Listed below are the band gap and mean nearest-neighbour distance of 12 sheets that contain gallium, as calculated in GPAW with r2SCAN+D3(BJ).

| crystal | form | band gap (eV) | mean nearest-neighbour distance (Å) |
|---|---|---|---|
| Ga2TeSe | parallel, Se over a hollow | 1.40 | 2.50 |
| GaTlTeSe | single layer | 1.61 | 2.65 |
| GaInSe2 | parallel, Se over Ga | 1.51 | 2.55 |
| Ga3InSe4 | single layer | 2.29 | 2.48 |
| GaInS2 | single layer | 2.46 | 2.43 |
| Ga4TeSe3 | single layer | 2.15 | 2.47 |
| Al2GaTe3 | single layer | 2.01 | 2.58 |
| GaInTeSe | turned 180°, Te over In | 1.47 | 2.63 |
| AlGaTe2 | single layer | 2.15 | 2.57 |
| GaSb | turned 180°, Sb over Sb | 0.00 | 2.75 |
| GaSe | parallel, Se over Ga | 2.09 | 2.45 |
| GaTe | single layer | 1.86 | 2.54 |

A tendency can be observed for the mean nearest-neighbour distance to be smaller in crystals whose band gap is larger, though not without exceptions. Compared with Ga2TeSe, Al2GaTe3 has the larger band gap (2.01 eV against 1.40 eV) and nevertheless the larger mean nearest-neighbour distance (2.58 Å against 2.50 Å), contrary to the tendency. The same irregularity appears for Ga3InSe4 relative to GaSe. Here Ga3InSe4 has the larger band gap of the two, with 2.29 eV against 2.09 eV, and yet its mean nearest-neighbour distance is larger, amounting to 2.48 Å as against 2.45 Å for GaSe. Of the crystals in the table, GaSb has the largest mean nearest-neighbour distance (2.75 Å) and GaInS2 the smallest (2.43 Å).